# Calculated lattice parameter a and band gap for crystals with the cubic perovskite structure

For 8 crystals with the cubic perovskite structure, lattice parameter a and band gap were calculated with revPBE in SIESTA 5.4.2. The table sums up what came out.

| crystal | a (Å) | band gap (eV) |
|---|---|---|
| SrNbO3 | 4.090 | 0.0 |
| BaSnO3 | 4.224 | 0.0 |
| SrZrO3 | 4.201 | 3.2 |
| GeSiO3 | 3.634 | 2.6 |
| BiFeO3 | 3.914 | 0.0 |
| SiPbO3 | 3.778 | 0.9 |
| KNbO3 | 4.054 | 1.4 |
| AlInO3 | 3.741 | 0.0 |

Knowing the lattice parameter a of a crystal here tells you little about its band gap. For BaSnO3 and SrZrO3 the lattice parameter a is almost equal (4.224 Å vs. 4.201 Å), whereas the band gap is clearly different (0.0 eV vs. 3.2 eV). As a rule, band gaps calculated with revPBE are smaller than the measured ones.